**Crystals that contain strontium: band gap, volume per atom and formation energy**

The table below lists the band gap, volume per atom and formation energy of 16 crystals that contain strontium, which we calculate with PBEsol in the unnamed code.

```
crystal                    band gap (eV)  volume per atom (Å³)  formation energy (eV/atom)
SrMgF4 (P4/mmm)                     5.74                 12.95                     -3.5790
SrZrO3 (P4mm)                       3.35                 14.17                     -3.3286
BaSrZrNbO6 (F-43m)                  0.00                 13.79                     -3.1322
Ba3SrNb2Al2O12 (I4mm)               0.43                 12.50                     -3.0123
Sr3LiSbO6 (R-3c)                    3.36                 13.89                     -2.4699
Sr2CdWO6 (Pmmn)                     2.93                 13.92                     -2.3879
Sr4RhSbO8 (C2/m)                    0.00                 14.10                     -2.2442
BaSrZn2O4 (Amm2)                    2.19                 14.36                     -2.1169
SrRuO3 (cubic perovskite)           0.00                 11.94                     -1.8463
BaSr2CaSb2O (I4mm)                  0.80                 30.19                     -1.6094
Sr5CaGeSnO2 (Amm2)                  0.00                 24.95                     -1.5419
Sr3Ir2S7 (C2/m)                     0.00                 20.85                     -1.0529
BaSrNi2S6 (P-6m2)                   0.00                 19.84                     -0.9562
SrSnTe3 (P6_3/mmc)                  0.00                 32.79                     -0.5426
SrGe2 (P6/mmm)                      0.00                 24.89                     -0.4837
SrMg3 (Fm-3m)                       0.00                 27.62                     -0.0338
```

The volume per atom ranges from 11.94 Å³ for SrRuO3 to 32.79 Å³ for SrSnTe3. Most crystals that have a larger volume per atom also show a higher formation energy. The tendency does not hold for SrZrO3 and SrRuO3. With 14.17 Å³ against 11.94 Å³, SrZrO3 has the larger volume per atom, yet its formation energy (-3.3286 eV/atom) is lower than that of SrRuO3 (-1.8463 eV/atom). On average, the volume per atom comes to 16.38 Å³ for the 10 crystals that contain oxygen and to 23.16 Å³ for the rest. PBEsol usually gives band gaps that are smaller than the measured values. Whether all of these crystals can be made remains open, since calculations of this kind do not show it. Some exist only on paper.